For this exercise we take 10 crystals that contain oxygen and tabulate their minimum direct gap and formation energy, values that were calculated with PBE using VASP. Only the mean atomic mass does not stem from the calculations, since the formula already determines it. These results say nothing about whether each crystal can be made in practice, and a few of them exist so far only on paper.

```
crystal        structure  minimum direct gap (eV)  mean atomic mass (u)  formation energy (eV/atom)
RbLaHf2O6         P4/mmm                    3.617                    68                     -3.2827
Na5Au3O4          I4/mmm                    0.263                    64                     -0.8699
InAgW2O8             I-4                    0.844                    60                     -1.6904
Sr3Hf2SnO9        P4/mmm                    3.123                    59                     -2.9830
Hf4SiGeSn2O16       Pmmm                    1.891                    55                     -2.6440
Sc2TaNbO8             C2                    3.611                    41                     -3.1054
CaZn6O7             Imm2                    1.003                    39                     -1.6148
AlGaCu2O4           P2/m                    1.307                    36                     -1.6915
NaCa2V3O10        P4/mmm                    0.694                    26                     -2.4885
SiO2                  Cm                    5.519                    20                     -2.8001
```

If we order the crystals by formation energy, the minimum direct gap mostly decreases along the list, so a higher formation energy tends to come with a smaller minimum direct gap. A case that runs against it is CaZn6O7, whose formation energy of -1.6148 eV/atom exceeds the -2.4885 eV/atom of NaCa2V3O10, while its minimum direct gap of 1.003 eV is larger than the value for NaCa2V3O10, 0.694 eV. The formation energy ranges from -3.2827 eV/atom for RbLaHf2O6 up to -0.8699 eV/atom for Na5Au3O4.